**Calculated band gap and mean nearest-neighbour distance of films that contain carbon**

The values in the table below are the band gap and mean nearest-neighbour distance of 6 films that contain carbon, calculated with HSE06 using the unnamed code.

| crystal | crystal structure | film | band gap (eV) | mean nearest-neighbour distance (Å) |
|---|---|---|---|---|
| ZnCN2(110) | I-42d | 15.5 Å | 4.4 | 1.402 |
| MgCN2(11-20) | P6_3/mmc | 4.9 Å | 3.9 | 1.428 |
| CdCN2(11-20) | R-3m | 8.8 Å | 3.3 | 1.485 |
| Hf2CN4(10-11) | P-3m1 | 5.7 Å | 3.9 | 1.701 |
| SrB2C2(100) | I4/mcm | 10.8 Å | 1.8 | 1.739 |
| Mg2C(111) | antifluorite | 18.8 Å | 1.5 | 2.343 |

The mean nearest-neighbour distance tends to move opposite to the band gap, in the sense that crystals whose band gap is larger mostly have a smaller mean nearest-neighbour distance. An example that does not follow the pattern is Hf2CN4(10-11), whose band gap of 3.9 eV exceeds the 3.3 eV of CdCN2(11-20), while the mean nearest-neighbour distance of Hf2CN4(10-11) (1.701 Å) is larger than that of CdCN2(11-20) (1.485 Å). Of all the crystals in the table, Mg2C(111) has the largest mean nearest-neighbour distance, at 2.343 Å, while ZnCN2(110) has the smallest, at 1.402 Å.